### Calculated net spin moments per atom: crystals of space group Pmmm

Below are net spin moments per atom for 15 crystals of space group Pmmm. The values were computed with PBE, using VASP. Structures: relaxed with PBEsol prior to these calculations. Unlike the other values, the mean atomic mass is not computed. It is derived from the formula.

```
crystal,net moment per atom (μB),mean atomic mass (u)
InFe3Ir4,1.54,131.40
Fe2Ni3Pt3,1.18,109.13
Ni3Pt,0.56,92.79
CdFeTeS,0.00,81.98
MnFe2Pd3,1.77,80.98
Fe2Ni3Ru3,0.78,73.87
Ti2NbVSe8,0.11,72.61
Fe3Ni8Pt,1.15,69.35
Mn3In2Co3N2,0.67,59.93
FeCo2Ni,1.58,58.10
MnFe2Co4Ni5,1.36,57.99
Mn2AlCu,1.34,50.10
Ti2NbVO8,0.14,30.63
ScCoH2,0.10,26.48
ScCrH2,0.54,24.74
```

Net spin moment per atom: maximum 1.77 μB (MnFe2Pd3), minimum 0.00 μB (CdFeTeS). No clear connection between net spin moment per atom and mean atomic mass is apparent here. Of the crystals listed, 8 contain iron. Their mean net spin moment per atom is 1.17 μB, against 0.49 μB for the others.